Calculated work function, band gap and surface energy of films that contain gallium

This entry collects work function, band gap and surface energy for 15 films that contain gallium. The values come from PBEsol calculations carried out in Quantum ESPRESSO.

```
crystal,crystal structure,film,work function (eV),band gap (eV),surface energy (J/m²)
GaInN2(11-20),R-3m,7.8 Å,4.52,0.000,1.685
Ga2InSb2P(010),Imm2,6.4 Å,4.57,0.000,0.619
MgGaAu2(10-10),P6_3/mmc,3.8 Å,4.29,0.000,1.320
Ga2AsP(001),C2/m,13.4 Å,4.48,0.000,0.954
ZrTa2Ga9(100),C2/m,6.9 Å,4.35,0.000,1.505
GaNi2Sb(100),Pmn2_1,3.7 Å,4.52,0.000,1.223
Ga2InN3(10-10),P-3m1,5.3 Å,3.71,0.000,2.066
GaN(110),rock salt,10.5 Å,4.74,0.000,1.960
GaBSb2(11-20),R3m,6.0 Å,4.07,0.000,0.482
GaIn(110),CsCl type,15.0 Å,4.10,0.000,0.435
V4GaS8(001),F-43m,9.5 Å,5.14,0.000,0.436
GaRu2P(100),P2_1,9.4 Å,4.68,0.000,2.259
GaInSb2(010),Cm,5.7 Å,4.37,0.000,0.280
AlGaInN3(11-20),P3m1,4.6 Å,4.70,0.000,2.180
Ga13C2(11-20),R-3m,7.6 Å,4.15,0.000,1.065
```

GaRu2P(100) has the highest surface energy in the table, at 2.259 J/m², while GaInSb2(010) has the lowest, at 0.280 J/m². Knowing the surface energy of a crystal in this set gives little indication of its work function.